Computed values for crystals with the rock-salt structure that contain selenium: densities

Below, the densities of 7 crystals with the rock-salt structure that contain selenium are shown. These values were obtained from HSE06 calculations in VASP. The column of mean atomic mass comes from the formula, not from the calculations.

```
crystal	density (g/cm³)	mean atomic mass (u)
PbSe	8.088	143.1
CdSe	6.910	95.7
SnSe	6.054	98.8
YSe	5.923	83.9
ScSe	5.118	62.0
MgSe	4.223	51.6
CaSe	3.766	59.5
```

Of all entries, the density of PbSe is highest (8.088 g/cm³). That of CaSe is lowest (3.766 g/cm³). In most cases, a higher mean atomic mass goes with a higher density. Exceptions may occur. Against this tendency, the density of SnSe (6.054 g/cm³) is lower than that of CdSe (6.910 g/cm³), although SnSe has a higher mean atomic mass (98.8 u against 95.7 u). In SnSe, the atoms are heavier on average than in CdSe. They also take up more room, with 27.1 Å³ per atom against 23.0 Å³. Because density is mean atomic mass divided by volume per atom, this larger volume makes SnSe the less dense of the two.